For 8 crystals that contain germanium, the Debye temperature, longitudinal speed of sound and mean nearest-neighbour distance were calculated with MACE-MPA-0+D3(BJ) using MACE, and the results are given below. The mean atomic mass requires no calculation beyond the formula itself.

```
crystal            elastic Debye temperature (K)  longitudinal speed of sound (km/s)  mean nearest-neighbour distance (Å)  mean atomic mass (u)
Sc2SiGeO7 (Cm)                               575                               7.757                                 1.76                 27.51
ZrGeO4 (P4/nbm)                              538                               7.387                                 1.87                 37.98
ZrHfSiGeO8 (I-4)                             575                               7.227                                 1.80                 41.54
Y2SiGeO7 (Cm)                                473                               6.725                                 1.79                 35.50
Be2SiGeAs4 (I-4)                             383                               5.648                                 2.28                 52.30
Si2GeO6 (C2)                                 485                               5.497                                 1.64                 24.98
Zn2GePb2O8 (C2/m)                            291                               3.845                                 1.98                 57.37
GePbN2O (Cm)                                 222                               3.227                                 1.90                 64.77
```

- The longitudinal speed of sound ranges from 3.227 km/s for GePbN2O to 7.757 km/s for Sc2SiGeO7.
- Crystals with a higher longitudinal speed of sound mostly have a higher Debye temperature as well, though not without exception.
- Compare ZrGeO4 and ZrHfSiGeO8: the longitudinal speed of sound is 7.387 km/s for ZrGeO4 and 7.227 km/s for ZrHfSiGeO8, yet the Debye temperature of ZrGeO4, 538 K, is lower than that of ZrHfSiGeO8, 575 K.